**Films with (100) faces that contain oxygen, mean nearest-neighbour distance and band gap**

The table holds 9 films with (100) faces that contain oxygen with their mean nearest-neighbour distance and band gap, all calculated with PBEsol using the unnamed plane-wave code.

| crystal | crystal structure | film | mean nearest-neighbour distance (Å) | band gap (eV) |
|---|---|---|---|---|
| ZrHfO4(100) | Pmmn | 8.9 Å | 2.05 | 3.070 |
| ZnO(100) | P4_2/mnm | 8.3 Å | 1.89 | 1.107 |
| Ba2Cu2O3(100) | C2/m | 6.5 Å | 1.96 | 1.651 |
| TiO2(100) | Pbcn | 6.8 Å | 1.83 | 2.573 |
| Li2VAlO4(100) | Pmmn | 6.1 Å | 1.84 | 0.188 |
| SrCu2O3(100) | Cmmm | 5.9 Å | 1.99 | 0.000 |
| Ca2PtO4(100) | Pbam | 14.3 Å | 2.09 | 0.473 |
| ThSeO(100) | P4/nmm | 8.0 Å | 2.51 | 1.682 |
| SrYCoO4(100) | I4mm | 5.5 Å | 2.02 | 0.000 |

Sorting by the mean nearest-neighbour distance does not bring the band gap into any recognisable order. Similar mean nearest-neighbour distance, different band gap: TiO2(100) has 1.83 Å and 2.573 eV, Li2VAlO4(100) has 1.84 Å and 0.188 eV.